**Computed gap between filled and empty levels, defect formation energy and maximum atomic spin moment in point defects in crystals that contain nitrogen**

In this table you will find 8 point defects in crystals that contain nitrogen. I computed their gap between filled and empty levels, defect formation energy and maximum atomic spin moment with PBE, running GPAW 26.7.0.

\begin{tabular}{lrrrrr}
\hline
crystal & crystal structure & defect & gap between filled and empty levels (eV) & defect formation energy (eV) & max. spin moment of an atom (μB) \\
\hline
AlN & wurtzite & H interstitial, cell of 37 atoms & 0.89 & 2.84 & 0.186 \\
Mg2SiSnN4 & I-4 & Mg vacancy (site 2 of 2), cell of 31 atoms & 0.44 & 5.33 & 0.176 \\
ScAlN2 & P-4m2 & Al vacancy, cell of 31 atoms & 0.17 & 8.42 & 0.195 \\
Ge3N4 & I-43d & N interstitial, cell of 29 atoms & 0.17 & 3.96 & 0.170 \\
Zn2SiGeN4 & Pc & N vacancy (site 2 of 4), cell of 31 atoms & 0.16 & 3.60 & 0.138 \\
ZnSnN2 & R3m & Zn vacancy, cell of 27 atoms & 0.00 & 4.22 & 0.170 \\
Al4PN3 & Pm & Al vacancy (site 1 of 4), +1.5\% biaxial strain in the (001) plane, cell of 31 atoms & 0.00 & 2.89 & 0.110 \\
YN & zinc blende & N interstitial, cell of 33 atoms & 0.00 & 4.76 & 0.126 \\
\hline
\end{tabular}

On the whole, crystals with a larger maximum atomic spin moment also have a larger gap between filled and empty levels, though the rule is not strict. Not every pair fits. For the Al vacancy in ScAlN2 and the Mg vacancy in Mg2SiSnN4 the maximum atomic spin moment is 0.195 μB and 0.176 μB, the gap between filled and empty levels 0.17 eV and 0.44 eV, so the Al vacancy in ScAlN2 has the smaller gap between filled and empty levels in spite of its larger maximum atomic spin moment.

The defects are neutral, and their energies are for atoms exchanged with the pure elements.